### Calculated Fermi velocity, mean nearest-neighbour distance and density of states near the Fermi level of crystals of space group Cmmm that contain copper

The Fermi velocity, mean nearest-neighbour distance and density of states near the Fermi level reported here for 10 crystals of space group Cmmm that contain copper are calculated values. I obtained them with LDA, as implemented in VASP, and list them in the table.

```
crystal,mean Fermi velocity (×10⁵ m/s),mean nearest-neighbour distance (Å),DOS within 0.2 eV of the Fermi level (states/eV per atom)
Ta2CuRu,4.95,2.7187,0.723
CuRuMo2,4.79,2.6427,0.674
CuIr,4.33,2.5422,0.953
CuRu,3.71,2.5405,1.244
CuRh,3.63,2.5208,1.200
Ni2CuRh,2.36,2.5041,1.531
Ni2CuRu,2.42,2.4867,1.377
MnNi2Cu,2.57,2.4512,1.099
CoNi2Cu,2.23,2.4296,1.276
CoCu,2.87,2.3751,1.147
```

On the whole, the Fermi velocity rises with the mean nearest-neighbour distance: where the mean nearest-neighbour distance is larger, the Fermi velocity is mostly higher too. I find a departure from this tendency in Ni2CuRh and CoCu. The mean nearest-neighbour distance is 2.5041 Å for Ni2CuRh and 2.3751 Å for CoCu, so it is larger for Ni2CuRh, yet the Fermi velocity of Ni2CuRh, 2.36 ×10⁵ m/s, is lower than the 2.87 ×10⁵ m/s of CoCu. The mean nearest-neighbour distance ranges from 2.3751 Å for CoCu to 2.7187 Å for Ta2CuRu.